The following table contains calculated values of band gap, density and mean nearest-neighbour distance for 8 crystals of space group P-43m. The calculations were carried out in the unnamed code with PBE. It should be remembered that PBE usually gives band gaps that are smaller than the measured values. The densities given by PBE are usually slightly too low, because the volumes it gives are usually slightly larger than measured.

<table>
<tr><th>crystal</th><th>band gap (eV)</th><th>density (g/cm³)</th><th>mean nearest-neighbour distance (Å)</th></tr>
<tr><td>Al3BN4</td><td>3.366</td><td>3.266</td><td>1.75</td></tr>
<tr><td>Al3BP4</td><td>1.036</td><td>2.437</td><td>2.18</td></tr>
<tr><td>Ga4P3N</td><td>0.000</td><td>4.378</td><td>2.18</td></tr>
<tr><td>Ge7C</td><td>0.000</td><td>5.250</td><td>2.26</td></tr>
<tr><td>Al3BAs4</td><td>0.541</td><td>3.887</td><td>2.28</td></tr>
<tr><td>SiGe7</td><td>0.000</td><td>4.757</td><td>2.46</td></tr>
<tr><td>In4AsP3</td><td>0.179</td><td>4.788</td><td>2.60</td></tr>
<tr><td>AlIn3Sb4</td><td>0.000</td><td>5.118</td><td>2.78</td></tr>
</table>

The table can be split into the 3 crystals that contain boron and the rest. The mean band gap is 1.648 eV for the first group and 0.036 eV for the second. As a rule, crystals with a larger band gap are seen to have a lower density, although there are exceptions. The trend does not hold everywhere. Compared with Ga4P3N, In4AsP3 has a larger band gap (0.179 eV against 0.000 eV), but its density is higher (4.788 g/cm³ against 4.378 g/cm³).